This table shows the maximum atomic spin moment and outward shift of the neighbours of 12 cobalt vacancies. None of the values is measured: all were calculated in VASP 6.6.1 with PBE.

| crystal | crystal structure | defect | max. spin moment of an atom (μB) | mean outward shift of neighbours (Å) |
|---|---|---|---|---|
| CaCo2As2 | I4/mmm | Co vacancy, cell of 24 atoms | 0.70 | −0.14 |
| MnCo2Ge | Heusler | Co vacancy, cell of 31 atoms | 3.15 | −0.09 |
| Fe2Co3 | I4/mmm | Co vacancy (8-fold site), cell of 24 atoms | 2.76 | −0.07 |
| AlCo | CsCl type | Co vacancy, cell of 31 atoms | 0.12 | −0.06 |
| Al2CoNi | Imm2 | Co vacancy (site 1 of 3), cell of 23 atoms | 0.61 | −0.05 |
| Fe3Co2Ni | Cmmm | Co vacancy, cell of 23 atoms | 2.79 | −0.04 |
| Co2Ir | Immm | Co vacancy, +4.5% biaxial strain in the (010) plane, cell of 23 atoms | 1.56 | −0.02 |
| EuAl9Co2 | P6/mmm | Co vacancy, cell of 23 atoms | 6.59 | −0.01 |
| CoRh | R-3m | Co vacancy, cell of 31 atoms | 1.93 | −0.01 |
| CoSn2 | I4/mcm | Co vacancy, cell of 23 atoms | 0.34 | 0.01 |
| LuYCo4 | F-43m | Co vacancy, cell of 23 atoms | 1.11 | 0.03 |
| CoO | R-3m | Co vacancy, cell of 27 atoms | 2.38 | 0.15 |

The maximum atomic spin moment ranges from 0.12 μB for the Co vacancy in AlCo to 6.59 μB for the Co vacancy in EuAl9Co2. Knowing the maximum atomic spin moment of a crystal here tells us little about its outward shift of the neighbours.